## Crystals that contain chlorine: minimum direct gap, effective hole mass and effective electron mass

The table below lists the minimum direct gap, effective hole mass and effective electron mass of 13 crystals that contain chlorine. I calculate all values with PBEsol in GPAW.

```json
[
  {"crystal": "CsRbPtCl6 (F-43m)", "minimum direct gap (eV)": 1.877, "hole mass (mₑ)": 2.943, "electron mass (mₑ)": 0.8},
  {"crystal": "Ba2Zr6BCl17 (I4/m)", "minimum direct gap (eV)": 1.122, "hole mass (mₑ)": 1.970, "electron mass (mₑ)": 1.8},
  {"crystal": "K3Na2Cl5 (Immm)", "minimum direct gap (eV)": 4.936, "hole mass (mₑ)": 1.829, "electron mass (mₑ)": 0.4},
  {"crystal": "Cs5Br2Cl3 (Cmmm)", "minimum direct gap (eV)": 4.703, "hole mass (mₑ)": 1.226, "electron mass (mₑ)": 0.3},
  {"crystal": "Cs2TiBr3Cl3 (R3m)", "minimum direct gap (eV)": 1.724, "hole mass (mₑ)": 1.042, "electron mass (mₑ)": 2.3},
  {"crystal": "TiZnCl6 (R-3)", "minimum direct gap (eV)": 1.953, "hole mass (mₑ)": 1.001, "electron mass (mₑ)": 1.6},
  {"crystal": "Sr2PCl (R-3m)", "minimum direct gap (eV)": 1.462, "hole mass (mₑ)": 0.706, "electron mass (mₑ)": 0.4},
  {"crystal": "Cs2ScTlCl6 (Fm-3m)", "minimum direct gap (eV)": 3.245, "hole mass (mₑ)": 0.652, "electron mass (mₑ)": 1.6},
  {"crystal": "HgPb2Cl6 (I4/mmm)", "minimum direct gap (eV)": 1.904, "hole mass (mₑ)": 0.534, "electron mass (mₑ)": 0.4},
  {"crystal": "Cs2Tl2Br3Cl3 (Fmm2)", "minimum direct gap (eV)": 1.095, "hole mass (mₑ)": 0.483, "electron mass (mₑ)": 0.2},
  {"crystal": "Cs2SnPbCl6 (P4/m)", "minimum direct gap (eV)": 1.281, "hole mass (mₑ)": 0.169, "electron mass (mₑ)": 0.2},
  {"crystal": "CsRbTlSbCl6 (F-43m)", "minimum direct gap (eV)": 1.101, "hole mass (mₑ)": 0.120, "electron mass (mₑ)": 0.2},
  {"crystal": "CsGeI2Cl (Pmm2)", "minimum direct gap (eV)": 0.658, "hole mass (mₑ)": 0.091, "electron mass (mₑ)": 0.1}
]
```

Cs2TiBr3Cl3 has the largest effective electron mass in the table, 2.3 mₑ, and CsGeI2Cl the smallest, 0.1 mₑ. On the whole, the effective hole mass rises with the effective electron mass: where the effective electron mass is larger, the effective hole mass tends to be larger too. Cs2TiBr3Cl3 and CsRbPtCl6 go against this: Cs2TiBr3Cl3 has the larger effective electron mass (2.3 mₑ against 0.8 mₑ), yet its effective hole mass is smaller, 1.042 mₑ against 2.943 mₑ.